For 7 nitrogen vacancies I computed the outward shift of the neighbours, maximum gap near the Fermi level and defect formation energy with PBEsol in the unnamed plane-wave code, and the results are collected in the table below.

```
crystal     crystal structure                                                                                            defect  mean outward shift of neighbours (Å)  max. gap near the Fermi level (eV)  defect formation energy (eV)
AlN                  wurtzite                                                                       N vacancy, cell of 47 atoms                                   0.0                                2.91                         6.078
Si2Ge3SnN8                 Pm                                                         N vacancy (site 2 of 8), cell of 27 atoms                                  -0.1                                0.70                         1.899
ScInN2                 P4/mmm                                               N vacancy (next to 4 In and 2 Sc), cell of 31 atoms                                   0.0                                0.38                         1.768
PdN2O6                      –                                                                N vacancy, sheet, cell of 35 atoms                                  -0.4                                0.79                         2.144
MgSiN2                 Pna2_1                                                         N vacancy (site 1 of 2), cell of 31 atoms                                   0.0                                1.85                         5.454
ScAl2GaN4                  Pm  N vacancy (next to 1 Al, 1 Ga and 2 Sc), +3% biaxial strain in the (010) plane, cell of 31 atoms                                  -0.1                                1.24                         3.740
ZrSi3Ge2N8                 Pm                                                         N vacancy (site 1 of 8), cell of 41 atoms                                  -0.1                                0.88                         3.530
```

Of all the entries, the N vacancy in AlN shows the largest maximum gap near the Fermi level (2.91 eV) and the N vacancy in ScInN2 the smallest (0.38 eV). In this set, the order by maximum gap near the Fermi level matches the order by defect formation energy entry for entry. For all of these, the defects are neutral and the energies are referenced to atoms exchanged with the pure elements.